The table below lists density of states near the Fermi level and layer spacing for 7 sheets that contain tin, all calculated with r2SCAN+rVV10 in VASP 6.6.1.

| crystal | form | DOS within 0.2 eV of the Fermi level (states/eV per atom) | layer spacing (Å) |
|---|---|---|---|
| TiSnSeS3 | 2 layers | 0.11 | 5.976 |
| ZrSnSe4 | 4 layers | 0.15 | 6.239 |
| Si4Ge2SnC3 | 2 layers | 0.15 | 15.943 |
| SnTeS | parallel, Te over Te | 0.25 | 6.367 |
| VSn2Se5S | 2 layers | 0.28 | 5.955 |
| MoSnSe2S2 | 2 layers | 0.29 | 6.062 |
| ReSnS4 | 2 layers | 0.39 | 8.129 |

There's no obvious connection between layer spacing and density of states near the Fermi level in these numbers. With layer spacing values of 5.976 Å and 6.062 Å, TiSnSeS3 and MoSnSe2S2 are nearly matched, whereas their density of states near the Fermi level comes out at 0.11 states/eV per atom and 0.29 states/eV per atom. The highest density of states near the Fermi level in the table belongs to ReSnS4 at 0.39 states/eV per atom, and the lowest to TiSnSeS3 at 0.11 states/eV per atom.